Calculated maximum atomic spin moment and substitution energy of iron-doped crystals

The table covers 12 iron-doped crystals. Its columns give the maximum atomic spin moment and substitution energy, as calculated with PBEsol in VASP.

| crystal | crystal structure | defect | max. spin moment of an atom (μB) | substitution energy (eV) |
|---|---|---|---|---|
| MgRuSn4 | I4/mcm | Fe-doped, cell of 24 atoms | 0.51 | 0.97 |
| Ru | hcp | Fe-doped, cell of 36 atoms | 1.17 | 0.23 |
| Ni2Ge | P6_3/mmc | Fe-doped, cell of 36 atoms | 1.21 | 0.51 |
| Cu3AuSn4 | P-3m1 | Fe-doped, cell of 32 atoms | 1.39 | 0.49 |
| Ru3PbO8 | C2/m | Fe-doped, cell of 24 atoms | 1.49 | -0.18 |
| ScAl | R-3m | Fe-doped, +4.5% biaxial strain in the (111) plane, cell of 32 atoms | 1.77 | 0.77 |
| Cu2Sb | P4/nmm | Fe-doped, cell of 24 atoms | 1.87 | 0.27 |
| TiAlNi2 | Heusler | Fe-doped, cell of 32 atoms | 2.01 | 2.01 |
| AlCo | R-3m | Fe-doped, cell of 32 atoms | 2.01 | 0.27 |
| AlGa2P3 | P3m1 | Fe-doped, cell of 24 atoms | 2.43 | 1.87 |
| CoCu | NiAs type | Fe-doped, cell of 36 atoms | 2.56 | -0.10 |
| CrCo2Si | Heusler | Fe-doped, cell of 32 atoms | 2.77 | -0.16 |

The lowest substitution energy is found for Fe-doped Ru3PbO8, with -0.18 eV. The highest is found for Fe-doped TiAlNi2, with 2.01 eV. The maximum atomic spin moment does not follow the substitution energy in any clear way here. Averaged over the 4 crystals that contain aluminium, the substitution energy is 1.23 eV. Averaged over the others, it is 0.25 eV.

Each defect is neutral. Its energy is given for atoms exchanged with the pure elements.